Consider 11 crystals of space group P-4m2. For each of them, minimum optical phonon frequency, effective hole mass and mean nearest-neighbour distance were calculated with r2SCAN, using the unnamed plane-wave code, and the results are collected in the table.

| crystal | min. optical phonon at Γ (cm⁻¹) | hole mass (mₑ) | mean nearest-neighbour distance (Å) |
|---|---|---|---|
| MgZn2HgTe4 | 27 | 0.2 | 2.70 |
| Sc3AgAs2Se2 | 26 | 1.0 | 2.61 |
| Al3AuAs2Se2 | -31 | 0.4 | 2.46 |
| Ga3CuP2Te2 | 51 | 0.2 | 2.45 |
| Al2GaInP4 | 74 | 0.3 | 2.40 |
| Al3AsP2 | 77 | 0.4 | 2.39 |
| Ga3CuP2Se2 | 61 | 0.3 | 2.37 |
| YTaO4 | -180 | 1.4 | 2.10 |
| YNbO4 | -206 | 1.4 | 2.09 |
| LuTaO4 | -166 | 1.5 | 2.07 |
| ScTaO4 | -139 | 1.3 | 2.01 |

The minimum optical phonon frequency ranges from -206 cm⁻¹ for YNbO4 up to 77 cm⁻¹ for Al3AsP2. Minimum optical phonon frequency and effective hole mass tend to move in opposite directions here, a higher minimum optical phonon frequency mostly coming with a smaller effective hole mass. Compare Al3AsP2 with MgZn2HgTe4. With 77 cm⁻¹ against 27 cm⁻¹, Al3AsP2 has the higher minimum optical phonon frequency, and still its effective hole mass is larger: 0.4 mₑ against 0.2 mₑ.

Look at the sign of each phonon frequency in the table. A negative sign indicates an imaginary frequency, and this means the structure is unstable in the present form.